Values of mean nearest-neighbour distance, density and minimum direct gap for 10 crystals of space group Imm2 are given below. They were calculated with Quantum ESPRESSO 7.5 at the PBEsol level. Mean atomic mass comes from the chemical formula, not from the calculations.

```
crystal	mean nearest-neighbour distance (Å)	density (g/cm³)	mean atomic mass (u)	minimum direct gap (eV)
P3N5	1.669	3.62	20.4	3.167
Zr2SiGeO8	1.859	5.32	34.3	2.328
Al2GaN3	1.901	4.25	27.6	3.168
BaCaZr2O6	2.166	5.49	45.6	3.725
Ga2S3	2.249	3.69	47.1	1.498
Ga2SeS2	2.324	4.24	56.5	0.706
Al3GaInAs5	2.478	4.46	64.0	0.878
MgZn2Te2Se	2.573	4.93	81.5	1.171
K2TiBr2Cl4	2.624	2.91	47.5	1.487
ZnCd2Te2Se	2.651	5.75	104.1	0.514
```

Of all crystals listed, ZnCd2Te2Se has the largest mean nearest-neighbour distance (2.651 Å) and P3N5 the smallest (1.669 Å). A higher mean atomic mass tends to go with a larger mean nearest-neighbour distance. This is a tendency, not a strict rule. Compare Al3GaInAs5 with K2TiBr2Cl4. The mean atomic mass is 64.0 u for Al3GaInAs5 and 47.5 u for K2TiBr2Cl4. The mean nearest-neighbour distance is 2.478 Å for Al3GaInAs5 and 2.624 Å for K2TiBr2Cl4, so Al3GaInAs5 has the smaller mean nearest-neighbour distance despite its higher mean atomic mass. These calculations do not tell us whether each crystal can be made. Some of them exist only on paper.